Effective electron mass and band gap of crystals that contain magnesium

We calculated the effective electron mass and band gap of 14 crystals that contain magnesium with r2SCAN+D4, using VASP. The results are collected in the table. The crystal structures had been relaxed with r2SCAN before these calculations.

```
crystal        structure  electron mass (mₑ)  band gap (eV)
MgHg4S5              I-4                0.08           0.57
MgCd2HgTe2S2          Cm                0.13           0.48
Mg3Zn2CdTe6         P3m1                0.14           1.63
Mg3Zn2CdSe6         P3m1                0.16           1.85
MgCd2HgS4          I-42m                0.18           1.61
Mg5Cd6HgTe6S6       P31m                0.20           0.88
Mg5Te3Se2             Cm                0.21           2.83
Mg2ZnCd2O5            Cm                0.24           1.31
Mg2Zn2CdO5          Imm2                0.26           1.65
MgZnIn2Si2N6          P1                0.27           2.26
Mg3Zn2CdO6          P3m1                0.33           1.42
SrMgO2              Pnma                0.38           4.37
Mg5ZnO6            P-6m2                0.38           3.27
MgSO4               Cmcm                0.51           6.60
```

The effective electron mass was largest for MgSO4 (0.51 mₑ) and smallest for MgHg4S5 (0.08 mₑ). Crystals with a larger band gap mostly had a larger effective electron mass as well, though not in every case. An exception to this was found in Mg3Zn2CdSe6 compared with Mg2ZnCd2O5: 1.85 eV against 1.31 eV for the band gap, which is larger for Mg3Zn2CdSe6, but 0.16 mₑ against 0.24 mₑ for the effective electron mass, which is smaller for Mg3Zn2CdSe6. Averaged over the 6 crystals that contain oxygen, the effective electron mass was 0.35 mₑ. For the remaining crystals the mean was 0.17 mₑ.